### Table of effective hole mass and band gap for crystals of two elements

This table lists the effective hole mass and band gap of 8 crystals of two elements, as calculated with PBE+D4 in CP2K.

```
crystal     structure  hole mass (mₑ)  band gap (eV)
GaP              R-3m           0.218            0.8
Li2O     antifluorite           1.357            5.0
CsH         rock salt           0.668            2.3
Li2Te    antifluorite           0.456            2.4
BP        zinc blende           0.284            1.3
RbH         rock salt           0.909            2.9
Li2S     antifluorite           0.716            3.4
CdSe5          Pmn2_1           0.644            0.3
```

Where the band gap is larger, the effective hole mass tends to be larger too. Compared with CdSe5, BP has the larger band gap (1.3 eV against 0.3 eV), yet its effective hole mass, at 0.284 mₑ against 0.644 mₑ, is smaller. Band gaps calculated with PBE+D4 are usually smaller than measured ones.